For 13 magnesium vacancies, the outward shift of the neighbours, density of states near the Fermi level and maximum shift of a host atom were calculated with PBEsol using VASP, and the results are given in the following table.

```
crystal   crystal structure                                                                 defect  mean outward shift of neighbours (Å)  DOS within 0.4 eV of the Fermi level (states/eV per atom)  max. shift of a host atom (Å)
MgNiH2               P4/mmm    Mg vacancy, +1% biaxial strain in the (001) plane, cell of 31 atoms                                -0.092                                                      0.178                           0.15
MgCuSb         half-Heusler                                           Mg vacancy, cell of 23 atoms                                -0.059                                                      0.220                           0.06
MgAgSb                I-4m2  Mg vacancy, +1.2% biaxial strain in the (001) plane, cell of 23 atoms                                -0.070                                                      0.222                           0.07
Mg2Sn          antifluorite                                           Mg vacancy, cell of 23 atoms                                -0.029                                                      0.249                           0.06
MgZn2           cubic Laves                                           Mg vacancy, cell of 23 atoms                                -0.027                                                      0.274                           0.15
Mg3Cu8Pd              P-4m2            Mg vacancy (next to 12 Cu, 2 Mg and 2 Pd), cell of 23 atoms                                -0.017                                                      0.348                           0.18
Mg3CdCu8              P-4m2                  Mg vacancy (next to 12 Cu and 4 Mg), cell of 23 atoms                                -0.024                                                      0.356                           0.23
Mg6SnAs                Amm2                  Mg vacancy (next to 2 As and 10 Mg), cell of 31 atoms                                -0.193                                                      0.362                           1.29
Mg14SiSb              P-6m2                           Mg vacancy (next to 12 Mg), cell of 31 atoms                                -0.029                                                      0.395                           0.11
MgAl2                 P-3m1                                           Mg vacancy, cell of 23 atoms                                -0.022                                                      0.431                           0.06
LuMg6Sc               P-6m2                             Mg vacancy (site 1 of 2), cell of 23 atoms                                -0.009                                                      0.812                           0.11
BaMg2              P6_3/mmc                            Mg vacancy (12-fold site), cell of 35 atoms                                 0.013                                                      0.850                           0.10
BaLaMg4               F-43m                                           Mg vacancy, cell of 23 atoms                                 0.031                                                      0.993                           0.08
```

The highest density of states near the Fermi level in the table was that of the Mg vacancy in BaLaMg4 (0.993 states/eV per atom), and the lowest was that of the Mg vacancy in MgNiH2 (0.178 states/eV per atom). Crystals with a higher density of states near the Fermi level tended to have a larger outward shift of the neighbours as well. This tendency did not hold for the Mg vacancy in Mg6SnAs and the Mg vacancy in Mg2Sn. Although the Mg vacancy in Mg6SnAs had the higher density of states near the Fermi level (0.362 states/eV per atom against 0.249 states/eV per atom), its outward shift of the neighbours of -0.193 Å was smaller than the -0.029 Å of the Mg vacancy in Mg2Sn. The Mg vacancy in Mg14SiSb and the Mg vacancy in Mg3Cu8Pd formed another exception. Even though the Mg vacancy in Mg14SiSb showed a higher density of states near the Fermi level than the Mg vacancy in Mg3Cu8Pd (0.395 states/eV per atom and 0.348 states/eV per atom), the outward shift of the neighbours calculated for the Mg vacancy in Mg14SiSb, -0.029 Å, was smaller than the -0.017 Å calculated for the Mg vacancy in Mg3Cu8Pd. With almost the same density of states near the Fermi level (0.356 states/eV per atom against 0.362 states/eV per atom), the Mg vacancy in Mg3CdCu8 and the Mg vacancy in Mg6SnAs still differed markedly in outward shift of the neighbours (-0.024 Å against -0.193 Å).